### Crystals of space group Pnma: computed band gaps

Calculations with PBE in SIESTA were carried out for 8 crystals of space group Pnma, and the resulting band gaps are collected in the table. Structural relaxation was done separately with PBEsol, and the relaxed structures were used as input. No calculation is needed for the mean atomic mass, which is fixed by the formula of each crystal.

| crystal | band gap (eV) | mean atomic mass (u) |
|---|---|---|
| SrCaSi | 0.39 | 51.9 |
| BaHfTe3 | 0.19 | 139.7 |
| SrMgO2 | 3.13 | 36.0 |
| Al2SiO5 | 5.09 | 20.3 |
| PdSi | 0.00 | 67.3 |
| PtSi | 0.00 | 111.6 |
| KClO4 | 5.78 | 23.1 |
| NiSi | 0.00 | 43.4 |

The 3 crystals that contain oxygen have a mean band gap of 4.67 eV. For the remaining crystals it is 0.12 eV. Band gap and mean atomic mass run roughly against each other: the crystals with a larger band gap mostly have a lower mean atomic mass. An exception is found for BaHfTe3 and PdSi: BaHfTe3 has the larger band gap of the two (0.19 eV against 0.00 eV), yet its mean atomic mass is higher (139.7 u against 67.3 u).